# Films with (010) faces that contain germanium: work function, surface energy and density of states near the Fermi level

Below are 7 films with (010) faces that contain germanium with their work function, surface energy and density of states near the Fermi level. Each value was calculated in VASP 6.6.1 with PBE.

| crystal | crystal structure | film | work function (eV) | surface energy (J/m²) | DOS within 0.2 eV of the Fermi level (states/eV per atom) |
|---|---|---|---|---|---|
| MoSiGe(010) | P2_1/m | 6.8 Å | 4.555 | 1.915 | 0.37 |
| Ti3CoPd2Ge3(010) | Amm2 | 11.5 Å | 3.890 | 1.870 | 0.76 |
| NiPtSiGe(010) | Pmc2_1 | 12.0 Å | 4.679 | 1.619 | 0.49 |
| WMoSi2Ge2(010) | Cmmm | 8.1 Å | 4.390 | 1.605 | 0.45 |
| Ni2Ge(010) | Pnma | 3.8 Å | 4.679 | 1.515 | 1.15 |
| NiPdGe(010) | Amm2 | 11.1 Å | 4.637 | 1.501 | 0.40 |
| Pt2SiGe(010) | P2_1/m | 7.3 Å | 4.690 | 1.206 | 0.40 |

Ni2Ge(010) has the highest density of states near the Fermi level in the table, 1.15 states/eV per atom. MoSiGe(010) has the lowest density of states near the Fermi level, 0.37 states/eV per atom. In this table, the density of states near the Fermi level says little about the work function.